### Tabulated change in volume per atom, distance to the site's neighbours and density of states near the Fermi level for point defects in crystals that contain lithium

For 14 point defects in crystals that contain lithium, the change in volume per atom, distance to the site's neighbours and density of states near the Fermi level were computed with the unnamed plane-wave code using r2SCAN. The values are collected in the table below.

```
crystal     crystal structure                      defect  change in volume (%)  mean distance to neighbours (Å)  DOS within 0.4 eV of the Fermi level (states/eV per atom)
Li2NbOsO6                 R-3  Te-doped, cell of 40 atoms                  0.41                             1.92                                                       0.11
LiInO                  P4/mmm   F-doped, cell of 24 atoms                  1.50                             2.28                                                       0.12
LiTi2O4                spinel                    12.5% Cl                  7.43                             2.42                                                       0.48
CaLiSn                  P-6m2  Ni-doped, cell of 36 atoms                 −1.11                             2.68                                                       0.48
LiMnPd2               Heusler  Sn-doped, cell of 32 atoms                  2.26                             2.70                                                       0.29
LiPd2Sn               Heusler  Au-doped, cell of 32 atoms                  1.17                             2.78                                                       0.39
LiAg2Sn               Heusler  Hf-doped, cell of 32 atoms                  0.38                             2.82                                                       0.28
Li2MgCdAg4               R-3m  In-doped, cell of 32 atoms                  0.27                             2.84                                                       0.29
LiAlSi                 P4/nmm                    6.25% Cd                  0.69                             2.88                                                       0.13
Li5Al4                   C2/m  Ge-doped, cell of 72 atoms                 −0.34                             2.93                                                       0.14
LiNi2P2                I4/mmm  Cd-doped, cell of 25 atoms                  1.98                             2.93                                                       0.48
Li7Mg                   P-6m2  Zn-doped, cell of 48 atoms                 −2.18                             2.94                                                       0.41
Li7Pb2                   Cmmm  Cd-doped, cell of 36 atoms                 −0.34                             3.07                                                       0.19
LiMg7                   P-6m2                      25% Zr                  0.73                             3.15                                                       0.41
```

No clear relation between distance to the site's neighbours and density of states near the Fermi level emerges from this table. Between In-doped Li2MgCdAg4 and LiAlSi with 6.25% Cd, the distance to the site's neighbours hardly differs (2.84 Å compared with 2.88 Å), while the density of states near the Fermi level differs markedly (0.29 states/eV per atom compared with 0.13 states/eV per atom).